The table below lists the mean nearest-neighbour distance and surface energy of 11 films with (111) faces, as calculated with MACE-MPA-0 in MACE.

| crystal | crystal structure | film | mean nearest-neighbour distance (Å) | surface energy (J/m²) |
|---|---|---|---|---|
| AuBi2(111) | fluorite | 16.4 Å | 3.037 | 0.3 |
| Ag(111) | fcc | 9.6 Å | 2.935 | 0.7 |
| Mg2Pb(111) | antifluorite | 4.0 Å | 2.930 | 0.5 |
| Ag3Pd(111) | Cu3Au type | 11.8 Å | 2.866 | 0.8 |
| Cu3Pt(111) | Cu3Au type | 8.6 Å | 2.610 | 1.3 |
| Al2Au(111) | antifluorite | 17.3 Å | 2.599 | 0.9 |
| Cu(111) | fcc | 8.4 Å | 2.556 | 1.2 |
| Mo(111) | bcc | 5.4 Å | 2.547 | 3.2 |
| Ni(111) | fcc | 12.2 Å | 2.490 | 2.6 |
| Fe(111) | fcc | 21.6 Å | 2.442 | 2.4 |
| Cu2O(111) | Pn-3m | 7.3 Å | 1.859 | 0.8 |

When the crystals are compared in pairs, the one with the larger mean nearest-neighbour distance usually has the lower surface energy. Compare Cu3Pt(111) and Cu2O(111): the mean nearest-neighbour distance is larger for Cu3Pt(111) (2.610 Å against 1.859 Å), whereas the surface energy of Cu3Pt(111) is higher (1.3 J/m² against 0.8 J/m²). This does not follow the tendency. Of the crystals listed, AuBi2(111) has the largest mean nearest-neighbour distance, 3.037 Å, and Cu2O(111) has the smallest mean nearest-neighbour distance, 1.859 Å.